Below are electron affinity, ionisation energy and minimum direct gap of 8 films that contain magnesium. They come from SCAN calculations run in VASP 6.6.1. The crystal structures were relaxed beforehand with PBE.

```
crystal            crystal structure    film  electron affinity (eV)  ionisation energy (eV)  minimum direct gap (eV)
Mg3Bi2(11-20)                  P-3m1   4.7 Å                    3.63                    4.70                     1.09
Mg2PBr(11-20)                    R3m  16.9 Å                    4.04                    5.27                     1.23
MgGeP2(110)                    I-42d   8.2 Å                    4.45                    5.65                     1.21
Mg2ZnCdO4(11-20)                P3m1   8.4 Å                    4.08                    5.87                     1.79
MgAlGaO4(11-20)                  R3m   7.9 Å                    3.25                    6.08                     2.84
CaMgH4(100)                   P2_1/m  17.3 Å                    3.22                    6.16                     3.32
Mg6Te2SeS3(10-10)               P31m  19.2 Å                    3.28                    6.19                     2.91
MgCdSeS(11-20)                  P3m1   8.4 Å                    3.82                    6.34                     2.53
```

As a tendency, a larger minimum direct gap goes with a smaller electron affinity. The tendency does not hold for Mg2ZnCdO4(11-20) and Mg3Bi2(11-20). Mg2ZnCdO4(11-20) has a larger minimum direct gap (1.79 eV vs. 1.09 eV). Its electron affinity is nonetheless larger (4.08 eV vs. 3.63 eV). For the electron affinity, CaMgH4(100) marks the low end of the table and MgGeP2(110) the high end.